Crystals that contain silver, formation energy, volume per atom and density from calculation

The formation energy, volume per atom and density of 6 crystals that contain silver were calculated with PBEsol in VASP 6.6.1 and are tabulated below. Mean atomic mass is fixed by the formula and needs no calculation.

| crystal | structure | formation energy (eV/atom) | mean atomic mass (u) | volume per atom (Å³) | density (g/cm³) |
|---|---|---|---|---|---|
| MnAgF3 | cubic perovskite | -1.65 | 44.0 | 13.498 | 5.41 |
| NaAgICl | P4/mmm | -0.99 | 73.3 | 25.642 | 4.75 |
| Zn4AlGaAg2Se8 | Amm2 | -0.57 | 75.4 | 23.288 | 5.37 |
| Zn3CdCu4Ag4 | Pmm2 | 0.15 | 82.9 | 15.529 | 8.86 |
| La3Zn2Ag | P-3m1 | -0.25 | 109.2 | 25.655 | 7.07 |
| CdAg | WC type | -0.05 | 110.1 | 18.223 | 10.04 |

In most cases the mean atomic mass is higher where the density is higher. MnAgF3 departs from this: its density is higher than that of NaAgICl (5.41 g/cm³ against 4.75 g/cm³), yet its mean atomic mass is lower (44.0 u against 73.3 u). More room per atom, 25.642 Å³ in NaAgICl against 13.498 Å³ in MnAgF3, accounts for the lower density of NaAgICl, despite its heavier atoms. Some of these crystals exist only on paper, and calculations of this kind cannot show whether all of them can be made.